Listed below are maximum shift of a host atom and density of states near the Fermi level of 10 point defects in crystals that contain palladium. Every value was calculated with PBEsol using VASP 6.6.1.

| crystal | crystal structure | defect | max. shift of a host atom (Å) | DOS within 0.4 eV of the Fermi level (states/eV per atom) |
|---|---|---|---|---|
| PdPtIr2Si4 | Pm | Pd interstitial, cell of 33 atoms | 0.341 | 0.191 |
| PdSeS | P2_1/c | Se-on-S antisite, cell of 24 atoms | 0.068 | 0.224 |
| Al4Cu4PdSn | Cm | Sn interstitial, cell of 31 atoms | 2.304 | 0.274 |
| TiPdSi2 | Pmn2_1 | Pd-on-Ti antisite, cell of 32 atoms | 0.129 | 0.427 |
| In2Pd3PCl | R3m | Cl vacancy, cell of 27 atoms | 0.127 | 0.435 |
| TiPd2WSi4 | P4/mmm | Pd-on-W antisite, cell of 32 atoms | 0.053 | 0.491 |
| YAlPd | P-62m | Pd vacancy (next to 3 Al and 6 Y), cell of 26 atoms | 0.113 | 0.687 |
| LaPd5 | P6/mmm | Pd vacancy (6-fold site), cell of 35 atoms | 0.170 | 0.708 |
| HfNi2PdGe2 | P4mm | Ni-on-Ge antisite (next to 4 Hf, 4 Ni and 1 Pd), cell of 24 atoms | 0.167 | 0.778 |
| Ni2Pd | P-3m1 | Pd-on-Ni antisite, cell of 27 atoms | 0.077 | 1.471 |

Of the crystals in the table, the Sn interstitial in Al4Cu4PdSn has the largest maximum shift of a host atom, 2.304 Å, and the Pd-on-W antisite in TiPd2WSi4 the smallest maximum shift of a host atom, 0.053 Å. Comparing the density of states near the Fermi level with the maximum shift of a host atom row by row gives no clear pattern.